**Crystals that contain sulfur: volume per atom and width of the top valence band**

For 10 crystals that contain sulfur we computed the volume per atom and width of the top valence band at the PBEsol level in the unnamed code. The results are given in the following table.

```
crystal,volume per atom (Å³),top valence band width (eV)
ZnS (R3m),19.2,1.7
BaPdS2 (Cmcm),24.7,1.0
CdS (zinc blende),24.7,2.2
Na2S (antifluorite),22.9,0.6
SiS2 (Ibam),26.1,0.8
PbS (P6_3/mmc),31.4,2.0
MoS2 (3R-MoS2 type),16.2,2.1
ZnS (P4_2/mnm),20.2,1.5
MoS2 (2H-MoS2 type),16.3,1.9
PbS (zinc blende),35.0,2.0
```

For the width of the top valence band, the range runs from 0.6 eV for Na2S up to 2.2 eV for CdS. The volume per atom does not follow the width of the top valence band in any obvious way here.